Computed effective hole mass, effective electron mass and band gap of crystals of four elements

For 10 crystals of four elements, we calculated the effective hole mass, effective electron mass and band gap with HSE06 in the unnamed plane-wave code, and the results are collected below. Before these calculations, all structures had been relaxed using r2SCAN. The mean atomic mass is not a calculated result. It follows directly from the chemical formula.

```json
[
  {"crystal": "La2MgSiO6 (R-3)", "hole mass (mₑ)": 1.71, "mean atomic mass (u)": 42.6, "electron mass (mₑ)": 0.65, "band gap (eV)": 5.42},
  {"crystal": "Al4CdAs4S (R3m)", "hole mass (mₑ)": 0.32, "mean atomic mass (u)": 55.2, "electron mass (mₑ)": 0.34, "band gap (eV)": 2.27},
  {"crystal": "Al4CdAs4Te (R3m)", "hole mass (mₑ)": 0.38, "mean atomic mass (u)": 64.8, "electron mass (mₑ)": 0.33, "band gap (eV)": 1.43},
  {"crystal": "Zn3Si2GeP6 (C2)", "hole mass (mₑ)": 0.28, "mean atomic mass (u)": 42.6, "electron mass (mₑ)": 0.21, "band gap (eV)": 1.36},
  {"crystal": "Hf2InPt2Sb (I-42d)", "hole mass (mₑ)": 0.40, "mean atomic mass (u)": 164.0, "electron mass (mₑ)": 0.64, "band gap (eV)": 1.18},
  {"crystal": "MgPb2Te2Se (I4/mmm)", "hole mass (mₑ)": 0.15, "mean atomic mass (u)": 128.8, "electron mass (mₑ)": 0.20, "band gap (eV)": 1.09},
  {"crystal": "B3SbAsP (P3m1)", "hole mass (mₑ)": 0.24, "mean atomic mass (u)": 43.3, "electron mass (mₑ)": 0.31, "band gap (eV)": 1.06},
  {"crystal": "Cu2GeTeS2 (Imm2)", "hole mass (mₑ)": 0.30, "mean atomic mass (u)": 65.2, "electron mass (mₑ)": 0.26, "band gap (eV)": 1.03},
  {"crystal": "GaIn4As2P3 (Imm2)", "hole mass (mₑ)": 0.15, "mean atomic mass (u)": 77.2, "electron mass (mₑ)": 0.06, "band gap (eV)": 0.96},
  {"crystal": "Al5AsP3N (R3m)", "hole mass (mₑ)": 0.36, "mean atomic mass (u)": 31.7, "electron mass (mₑ)": 0.23, "band gap (eV)": 0.71}
]
```

There is a general tendency here: where the effective hole mass is larger, the effective electron mass is usually larger as well. One exception is Al5AsP3N against B3SbAsP: Al5AsP3N has the larger effective hole mass (0.36 mₑ against 0.24 mₑ), yet its effective electron mass is smaller, at 0.23 mₑ compared with 0.31 mₑ. In this set, GaIn4As2P3 has the smallest effective electron mass, at 0.06 mₑ, and La2MgSiO6 the largest effective electron mass, at 0.65 mₑ. The mean effective electron mass is 0.20 mₑ for the 4 crystals that contain phosphorus and 0.40 mₑ for all the others.